The density, volume per atom and formation energy in this table come from PBE calculations in VASP 6.6.1 and cover 13 crystals of space group P4/mmm that contain tin. The mean atomic mass is not a calculated result. It follows from the formula.

| crystal | density (g/cm³) | volume per atom (Å³) | mean atomic mass (u) | formation energy (eV/atom) |
|---|---|---|---|---|
| K2HgSnCl6 | 3.1 | 32.37 | 61.0 | -1.252 |
| Ge2Sn2Te3Se | 6.1 | 28.94 | 105.6 | -0.177 |
| Sn2Pb2SeS3 | 6.4 | 26.89 | 103.4 | -0.452 |
| Zn3SnTe4 | 6.5 | 26.31 | 103.2 | -0.169 |
| CaZr2SnS6 | 3.6 | 24.74 | 53.4 | -1.124 |
| Li2SnPb | 6.5 | 21.60 | 84.9 | -0.306 |
| Zn3SnSe4 | 6.1 | 21.54 | 78.8 | -0.368 |
| CaTi2SnS6 | 3.5 | 21.33 | 44.7 | -1.003 |
| CdSn3O4 | 6.8 | 16.31 | 66.6 | -0.886 |
| Cu6PdSn | 9.2 | 13.75 | 75.8 | -0.025 |
| Mn6GeSn | 8.2 | 13.25 | 65.1 | 0.068 |
| InNi6Sn | 9.3 | 13.08 | 73.2 | -0.118 |
| Ca2RuSnO6 | 5.2 | 12.76 | 39.6 | -1.860 |

Of all entries, Mn6GeSn has the highest formation energy, at 0.068 eV/atom, and Ca2RuSnO6 has the lowest, at -1.860 eV/atom. Crystals with a higher formation energy mostly have a higher density as well, though not in every case. Ge2Sn2Te3Se does not fit the trend. Compared with CdSn3O4, its formation energy is higher (-0.177 eV/atom against -0.886 eV/atom), while its density is lower (6.1 g/cm³ against 6.8 g/cm³). Mean formation energy: -1.329 eV/atom for the 3 crystals that contain calcium, -0.368 eV/atom for all others.